Table of density, band gap and formation energy for crystals of space group Cmmm

Below are the density, band gap and formation energy of 12 crystals of space group Cmmm. All values were calculated with r2SCAN+D3(BJ)-ATM using the unnamed code.

| crystal | density (g/cm³) | band gap (eV) | formation energy (eV/atom) |
|---|---|---|---|
| TiIrO4 | 8.0 | 0.000 | -2.084 |
| Ta2O5 | 7.6 | 2.694 | -3.078 |
| ZrHfO4 | 7.3 | 4.218 | -3.746 |
| SrCaHf2O6 | 7.3 | 4.279 | -3.645 |
| HfTiO4 | 7.0 | 2.551 | -3.529 |
| Ba3Ti2SnO9 | 6.5 | 2.706 | -3.138 |
| Ta2Se5 | 6.4 | 0.000 | -0.461 |
| SiGeO4 | 5.4 | 4.128 | -2.370 |
| Ta2S5 | 5.1 | 0.000 | -0.826 |
| SrCaZr2O6 | 5.0 | 3.849 | -3.582 |
| SrCaTi2O6 | 4.6 | 2.313 | -3.472 |
| TiAl2 | 3.6 | 0.000 | -0.478 |

The formation energy ranges from -3.746 eV/atom for ZrHfO4 up to -0.461 eV/atom for Ta2Se5. As a rough rule here, the higher the formation energy, the smaller the band gap.

The trend does not hold for SiGeO4 compared with HfTiO4. With -2.370 eV/atom against -3.529 eV/atom, SiGeO4 has the higher formation energy, but its band gap of 4.128 eV is larger than that of HfTiO4, which is 2.551 eV. The same happens with Ta2O5 and SrCaTi2O6. At -3.078 eV/atom, Ta2O5 has the higher formation energy (-3.472 eV/atom for SrCaTi2O6), and still its band gap of 2.694 eV is larger than the 2.313 eV found for SrCaTi2O6.